Each of the 6 point defects in crystals that contain sulfur below is given with its outward shift of the neighbours and defect formation energy. These were calculated with r2SCAN+rVV10 in the unnamed code.

| crystal | crystal structure | defect | mean outward shift of neighbours (Å) | defect formation energy (eV) |
|---|---|---|---|---|
| Cd2SeS | P-4m2 | S-on-Se antisite, cell of 32 atoms | -0.086 | -0.2 |
| CdSn5S6 | Pm | Cd-on-Sn antisite (site 3 of 5), cell of 24 atoms | 0.055 | 0.2 |
| TiSnS4 | P-3m1 | S vacancy (next to 3 Sn), cell of 23 atoms | -0.102 | 2.0 |
| CdCu2SnS4 | I-42m | Cd vacancy, cell of 31 atoms | -0.187 | 2.3 |
| Cd4PbS5 | C2/m | S vacancy (next to 6 Cd), cell of 29 atoms | -0.260 | 3.6 |
| Zn2SeS | P3m1 | S vacancy (site 1 of 3), cell of 47 atoms | -0.203 | 4.1 |

The outward shift of the neighbours is largest for the Cd-on-Sn antisite in CdSn5S6 (0.055 Å) and smallest for the S vacancy in Cd4PbS5 (-0.260 Å). The defect formation energy and the outward shift of the neighbours tend to run opposite. A higher defect formation energy usually comes with a smaller outward shift of the neighbours. This does not hold for the Cd-on-Sn antisite in CdSn5S6 and the S-on-Se antisite in Cd2SeS. The Cd-on-Sn antisite in CdSn5S6 has the higher defect formation energy of the two, 0.2 eV against -0.2 eV. Its outward shift of the neighbours of 0.055 Å is larger than the -0.086 Å of the S-on-Se antisite in Cd2SeS. The table can be split by whether the crystals contain tin. The 3 that do have a mean outward shift of the neighbours of -0.078 Å. The others have a mean of -0.183 Å. The defects are neutral. Their energies are for atoms exchanged with the pure elements.